# Table: density of states near the Fermi level, volume per atom and Fermi velocity of crystals of two elements

Values of density of states near the Fermi level, volume per atom and Fermi velocity were calculated for 11 crystals of two elements using LAK in VASP and are tabulated here.

| crystal | DOS within 0.2 eV of the Fermi level (states/eV per atom) | volume per atom (Å³) | mean Fermi velocity (×10⁵ m/s) |
|---|---|---|---|
| AlC (P6_3/mmc) | 0.52 | 11.41 | 5.227 |
| CuW (P4/nmm) | 0.48 | 14.44 | 4.218 |
| PtIr3 (P2/m) | 1.15 | 15.37 | 5.219 |
| PdSi2 (fluorite) | 0.29 | 16.39 | 8.186 |
| MoN (NiAs type) | 0.48 | 10.31 | 6.850 |
| ReO3 (ReO3 type) | 0.23 | 13.55 | 8.489 |
| SbO2 (fluorite) | 0.48 | 12.21 | 3.761 |
| FePt3 (Cu3Au type) | 0.51 | 15.34 | 5.267 |
| Cr2In (I4/mmm) | 0.74 | 15.03 | 3.531 |
| PtSn2 (fluorite) | 0.29 | 23.44 | 9.733 |
| AgPt3 (Cu3Au type) | 0.94 | 16.63 | 4.086 |

The largest and smallest values of volume per atom are found for PtSn2 (23.44 Å³) and MoN (10.31 Å³) respectively. No consistent trend links the Fermi velocity to the volume per atom across these crystals. Of the crystals listed, 4 contain platinum. Their mean volume per atom is 17.70 Å³, while the others average 13.33 Å³.